### Calculated Debye temperature, maximum zone-centre phonon frequency without LO shift and lattice parameter a for crystals of space group P3m1 that contain nitrogen

The table below gives the Debye temperature, maximum zone-centre phonon frequency without LO shift and lattice parameter a for 14 crystals of space group P3m1 that contain nitrogen. All numbers come from PET-MAD-S 1.6 calculations run in UPET 0.3.1.

| crystal | elastic Debye temperature (K) | max. phonon at Γ, no LO shift (cm⁻¹) | a (Å) |
|---|---|---|---|
| GaBN2 | 808.61 | 1070 | 2.8867 |
| Al3Ga3AsN5 | 585.58 | 781 | 3.2257 |
| Al3Ga3PN5 | 629.62 | 773 | 3.2213 |
| Al2In4As3N3 | 292.61 | 748 | 3.7860 |
| TaV2CN2 | 758.80 | 723 | 2.8354 |
| TaNb2VN4 | 723.82 | 716 | 2.9068 |
| Al3P2N | 594.74 | 691 | 3.6158 |
| Ta2Nb5VN8 | 321.09 | 678 | 3.1514 |
| YGaN2 | 377.49 | 664 | 3.5486 |
| VW3CN3 | 531.50 | 656 | 2.8510 |
| YSc2In3N6 | 575.39 | 629 | 3.2923 |
| Ga3P2N | 456.09 | 590 | 3.6441 |
| Ga2SbAsN2 | 266.77 | 547 | 3.8003 |
| In3P2N | 302.04 | 516 | 3.9557 |

The highest Debye temperature in the table belongs to GaBN2 (808.61 K). The lowest Debye temperature belongs to Ga2SbAsN2 (266.77 K). When the Debye temperature is higher, the lattice parameter a is usually smaller. One exception can be seen when Al3P2N is compared with Ta2Nb5VN8. Al3P2N has the higher Debye temperature, 594.74 K against 321.09 K. But its lattice parameter a is larger, 3.6158 Å against 3.1514 Å. The 3 crystals that contain arsenic have a mean Debye temperature of 381.65 K. The other crystals have a mean Debye temperature of 552.65 K. In the series Al3P2N 594.74 K, Ga3P2N 456.09 K, In3P2N 302.04 K, one element is replaced by the next one down its group. Each step decreases the Debye temperature.

We should keep one limit in mind. These calculations cannot tell whether each crystal can actually be made. Some are only known on paper.